## Crystals with the wurtzite structure, band gap, minimum optical phonon frequency and volume per atom

The table lists band gap, minimum optical phonon frequency and volume per atom for 6 crystals with the wurtzite structure, calculated with revPBE in Quantum ESPRESSO 7.5.

| crystal | band gap (eV) | min. optical phonon at Γ (cm⁻¹) | volume per atom (Å³) |
|---|---|---|---|
| InSb | 0.0 | 29.5 | 37.76 |
| GaP | 1.3 | 78.2 | 21.23 |
| AlSb | 1.0 | 51.5 | 30.54 |
| InP | 0.5 | 53.3 | 26.89 |
| AlN | 4.0 | 236.2 | 10.76 |
| SiC | 2.4 | 258.3 | 10.53 |

The minimum optical phonon frequency of SiC, 258.3 cm⁻¹, is the highest in the table. That of InSb, 29.5 cm⁻¹, is the lowest. Ranking the crystals by minimum optical phonon frequency gives the ranking by volume per atom reversed, with no exception.